We calculated the Fermi velocity, maximum atomic spin moment and volume per atom of 8 elemental crystals with optB88-vdW as implemented in VASP 6.6.1, and the values are collected in the table.

| crystal | structure | mean Fermi velocity (×10⁵ m/s) | max. spin moment of an atom (μB) | volume per atom (Å³) |
|---|---|---|---|---|
| Mn | bcc | 2.8 | 0.677 | 10.8 |
| Ti | bcc | 3.0 | 0.000 | 16.9 |
| Co | fcc | 3.6 | 1.637 | 10.8 |
| Co | hcp | 3.4 | 1.585 | 10.7 |
| Ni | I4/mmm | 3.2 | 0.565 | 10.9 |
| Co | I4/mmm | 3.4 | 1.709 | 10.9 |
| Ni | fcc | 2.7 | 0.613 | 10.8 |
| Fe | bcc | 4.0 | 2.124 | 11.2 |

The maximum atomic spin moment was largest for Fe (2.124 μB) and smallest for Ti (0.000 μB). When the crystals were compared pairwise, the one with the higher Fermi velocity usually also had the larger maximum atomic spin moment. For Ti and Ni (fcc), the relation was reversed: Ti had the higher Fermi velocity (3.0 ×10⁵ m/s, compared with 2.7 ×10⁵ m/s), yet its maximum atomic spin moment (0.000 μB) was smaller than that of Ni (fcc) (0.613 μB).